### Computed values of lattice parameter a and density, crystals with the cubic perovskite structure

For 9 crystals with the cubic perovskite structure, we calculated the lattice parameter a and density with PET-OMat-S, using UPET 0.3.1. The results are collected in the following table. The mean atomic mass is taken from the formula of each crystal rather than from the calculations.

```
crystal	a (Å)	density (g/cm³)	mean atomic mass (u)
LaMnO3	3.940	6.6	48.37
CsSrH3	4.887	3.2	44.71
YAlO3	3.713	5.3	32.78
BaBiO3	4.428	7.5	78.86
ScAlO3	3.645	4.1	23.99
CaZrO3	4.137	4.2	35.86
CsSnCl3	5.635	3.3	71.59
LaAlO3	3.810	6.4	42.78
EuTiO3	3.933	6.8	49.56
```

Crystals with a larger lattice parameter a mostly have a higher mean atomic mass as well. CsSrH3 and EuTiO3 go against this tendency. With a lattice parameter a of 4.887 Å, CsSrH3 is above EuTiO3 (3.933 Å), while the mean atomic mass of CsSrH3, 44.71 u, is lower than that of EuTiO3, 49.56 u. The lattice parameter a is largest for CsSnCl3 (5.635 Å) and smallest for ScAlO3 (3.645 Å).